Below are the change in volume per atom and distance to the site's neighbours of 14 point defects in crystals that contain indium. The values are results of r2SCAN calculations carried out with the unnamed plane-wave code.

<table>
<tr><th>crystal</th><th>crystal structure</th><th>defect</th><th>change in volume (%)</th><th>mean distance to neighbours (Å)</th></tr>
<tr><td>Al3InO6</td><td>R3</td><td>Ge-doped, cell of 40 atoms</td><td>1.659</td><td>2.047</td></tr>
<tr><td>InBiO3</td><td>R3c</td><td>Ga-doped, cell of 40 atoms</td><td>-1.784</td><td>2.050</td></tr>
<tr><td>Sc3InN4</td><td>C2/m</td><td>Ge-doped, cell of 32 atoms</td><td>-1.986</td><td>2.137</td></tr>
<tr><td>Hf3InN4</td><td>Pm-3m</td><td>C-doped, cell of 32 atoms</td><td>0.474</td><td>2.253</td></tr>
<tr><td>AlIn2N3</td><td>Cm</td><td>4.17% Si</td><td>2.771</td><td>2.390</td></tr>
<tr><td>InCuSe2</td><td>I-42d</td><td>Co-doped, cell of 40 atoms</td><td>-1.785</td><td>2.413</td></tr>
<tr><td>Al4In3As7</td><td>R3m</td><td>Si-doped, cell of 42 atoms</td><td>0.093</td><td>2.457</td></tr>
<tr><td>Zr3InN2</td><td>P6_3/mmc</td><td>S-doped, cell of 36 atoms</td><td>2.178</td><td>2.484</td></tr>
<tr><td>InAs</td><td>wurtzite</td><td>4.17% Si</td><td>-0.205</td><td>2.568</td></tr>
<tr><td>Mg2InAgTe4</td><td>I-42m</td><td>Ga-doped, cell of 32 atoms</td><td>-1.273</td><td>2.652</td></tr>
<tr><td>Ti3In</td><td>P6_3/mmc</td><td>Zn-doped, cell of 24 atoms</td><td>-1.585</td><td>2.881</td></tr>
<tr><td>GaIn2Sb3</td><td>Imm2</td><td>Te-doped, cell of 30 atoms</td><td>1.638</td><td>2.890</td></tr>
<tr><td>InAuPd2Sn</td><td>P3m1</td><td>Cd-doped, cell of 30 atoms</td><td>1.744</td><td>2.913</td></tr>
<tr><td>In</td><td>I4/mmm</td><td>Li-doped, cell of 32 atoms</td><td>-1.259</td><td>3.260</td></tr>
</table>

The distance to the site's neighbours ranges from 2.047 Å for Ge-doped Al3InO6 to 3.260 Å for Li-doped In. No clear relation between the distance to the site's neighbours and the change in volume per atom can be seen in this table. The distance to the site's neighbours of Zn-doped Ti3In is 2.881 Å and that of Cd-doped InAuPd2Sn is 2.913 Å, almost equal. Their changes in volume per atom differ clearly, -1.585 % against 1.744 %.